Table of density and mean nearest-neighbour distance: crystals of two elements

For 10 crystals of two elements we have calculated the density and mean nearest-neighbour distance with AM05, and the runs were done in SIESTA 5.4.2. The results are tabulated below. The mean atomic mass given in the table is simply taken from the formula of each crystal.

| crystal | structure | density (g/cm³) | mean nearest-neighbour distance (Å) | mean atomic mass (u) |
|---|---|---|---|---|
| ZrAg | P4/nmm | 8.5 | 2.8756 | 100 |
| In2Au | antifluorite | 10.1 | 2.8337 | 142 |
| NbAl3 | I4/mmm | 4.6 | 2.7003 | 43 |
| CdSe | zinc blende | 5.5 | 2.6622 | 96 |
| Lu2Zn17 | R-3m | 8.9 | 2.5393 | 77 |
| InN | rock salt | 8.3 | 2.3403 | 64 |
| Sb2O3 | P-3m1 | 6.8 | 2.3014 | 58 |
| ZrO2 | fluorite | 6.3 | 2.1982 | 41 |
| In2O3 | P3_121 | 7.3 | 2.1602 | 56 |
| BP | zinc blende | 2.9 | 1.9697 | 21 |

Where the mean atomic mass is higher, the mean nearest-neighbour distance is mostly larger as well, though not in every case. InN goes against this: its mean atomic mass is higher than that of NbAl3 (64 u against 43 u), yet its mean nearest-neighbour distance is smaller (2.3403 Å against 2.7003 Å). The largest mean nearest-neighbour distance in the table belongs to ZrAg (2.8756 Å), and the smallest to BP (1.9697 Å).